# Computed shear modulus, bulk modulus, density and Poisson's ratio for crystals that contain platinum

Here are 9 crystals that contain platinum, each with its shear modulus, bulk modulus, density and Poisson's ratio. The numbers come from calculations with PET-OMat-S, run in UPET.

| crystal | shear modulus (GPa) | bulk modulus (GPa) | density (g/cm³) | Poisson's ratio |
|---|---|---|---|---|
| Rb2Pt3Se2S2 (Fmm2) | 4 | 19.1 | 6.492 | 0.3950 |
| Pt2Sn3 (P6_3/mmc) | 27 | 102.8 | 11.089 | 0.3811 |
| Pd3Pt2 (C2/m) | 41 | 196.2 | 15.342 | 0.4021 |
| FePtSi2 (P2_1) | 58 | 196.8 | 10.076 | 0.3654 |
| Ni7PtSi8 (Cm) | 62 | 166.3 | 6.863 | 0.3332 |
| Fe2CoPt (Pmm2) | 69 | 137.6 | 11.976 | 0.2854 |
| CrPdPt3 (Cm) | 79 | 153.2 | 16.482 | 0.2791 |
| Ni2PtIrSi4 (Pm) | 84 | 178.2 | 9.466 | 0.2962 |
| Mn3PtIrMo3 (Pm) | 104 | 239.2 | 12.779 | 0.3094 |

There is a clear tendency here. The Poisson's ratio is usually lower when the shear modulus is higher. Mn3PtIrMo3 and Fe2CoPt go against this tendency. Mn3PtIrMo3 has the higher shear modulus, 104 GPa against 69 GPa. Yet its Poisson's ratio is higher, 0.3094 against 0.2854. The shear modulus spans a range from 4 GPa for Rb2Pt3Se2S2 to 104 GPa for Mn3PtIrMo3.